A table of net spin moment per atom and density of states near the Fermi level for crystals of two elements

Below you will find 10 crystals of two elements, together with their net spin moment per atom and density of states near the Fermi level. These numbers were calculated using CP2K 2026.2 and PBEsol. The crystal structures used here had already been relaxed with r2SCAN, which is a different method.

```
crystal    structure  net moment per atom (μB)  DOS within 0.2 eV of the Fermi level (states/eV per atom)
LuNi5         P6/mmm                       0.2                                                        1.1
ZrMn2    cubic Laves                       0.6                                                        1.1
FeB             Cmcm                       0.8                                                        0.6
Co4W            I4/m                       0.9                                                        1.2
LuCo5         P6/mmm                       1.2                                                        1.5
FeNi       CsCl type                       1.8                                                        1.6
Fe3As          Pm-3n                       1.8                                                        0.6
Fe3As       P6_3/mmc                       1.9                                                        0.6
Mn2As         P4/nmm                       2.1                                                        0.9
Fe7Co          Fm-3m                       2.5                                                        1.1
```

Sorting the table by density of states near the Fermi level does not put the net spin moment per atom into any recognisable order. The mean net spin moment per atom is 1.9 μB for the 3 crystals that contain arsenic, and 1.1 μB for those that do not. The net spin moment per atom ranges from 0.2 μB for LuNi5 up to 2.5 μB for Fe7Co.